Calculations with MACE-MPA-0, run in MACE 0.3.16, gave the elastic constant C11 and longitudinal speed of sound of 11 crystals of space group P4/mmm, which are listed in the table.

<table>
<tr><th>crystal</th><th>C11 (GPa)</th><th>longitudinal speed of sound (km/s)</th></tr>
<tr><td>In5Ag</td><td>48.4</td><td>2.4</td></tr>
<tr><td>KLaHf2Se6</td><td>103.5</td><td>3.9</td></tr>
<tr><td>HfIr</td><td>183.6</td><td>3.6</td></tr>
<tr><td>Cu5Ag</td><td>186.5</td><td>4.4</td></tr>
<tr><td>Ti2CuRu</td><td>226.4</td><td>5.4</td></tr>
<tr><td>TiTaGe2</td><td>230.8</td><td>5.1</td></tr>
<tr><td>V2MnCo</td><td>285.5</td><td>6.2</td></tr>
<tr><td>FeNiO2</td><td>291.4</td><td>7.0</td></tr>
<tr><td>V13Co3</td><td>293.8</td><td>6.5</td></tr>
<tr><td>CoRuMo2</td><td>381.5</td><td>6.1</td></tr>
<tr><td>TaCo2Rh</td><td>410.6</td><td>5.9</td></tr>
</table>

In this set, the elastic constant C11 was highest for TaCo2Rh, with 410.6 GPa, and lowest for In5Ag, with 48.4 GPa. Across the table, the longitudinal speed of sound was generally higher for crystals whose elastic constant C11 was higher. Against this tendency, TaCo2Rh had a higher elastic constant C11 than FeNiO2 (410.6 GPa against 291.4 GPa) but a longitudinal speed of sound that was lower (5.9 km/s against 7.0 km/s).